Net spin moment per atom and volume per atom across crystals of three elements

The table lists the net spin moment per atom and volume per atom of 10 crystals of three elements, calculated with PBE+U in VASP 6.6.1. Unlike the other columns, the mean atomic mass is taken from the formula.

\begin{tabular}{lrrrr}
\hline
crystal & structure & net moment per atom (μB) & mean atomic mass (u) & volume per atom (Å³) \\
\hline
GdAlRh & Pnma & 2.41 & 95.71 & 19.7 \\
Eu2AgSi3 & Fddd & 2.37 & 82.67 & 23.3 \\
Mn2Mo2O7 & Fdd2 & 0.73 & 37.62 & 14.1 \\
EuCo6Ge6 & Cmcm & 0.53 & 72.41 & 13.8 \\
Rb3Co2F7 & Fmm2 & 0.50 & 42.27 & 16.4 \\
YNi2F8 & I-42m & 0.46 & 32.57 & 12.1 \\
K2V3O8 & P4bm & 0.08 & 27.62 & 17.2 \\
RbCo2F5 & Imma & 0.00 & 37.29 & 15.9 \\
FeSbO3 & R3c & 0.00 & 45.12 & 13.4 \\
VAs3O9 & Cc & 0.00 & 32.28 & 16.6 \\
\hline
\end{tabular}

Mean atomic mass and net spin moment per atom mostly rise together: a higher mean atomic mass usually means a larger net spin moment per atom. Not all crystals follow this. FeSbO3 has a higher mean atomic mass than YNi2F8 (45.12 u against 32.57 u) but a smaller net spin moment per atom (0.00 μB against 0.46 μB). The 4 crystals that contain oxygen have a mean net spin moment per atom of 0.20 μB, the others one of 1.05 μB.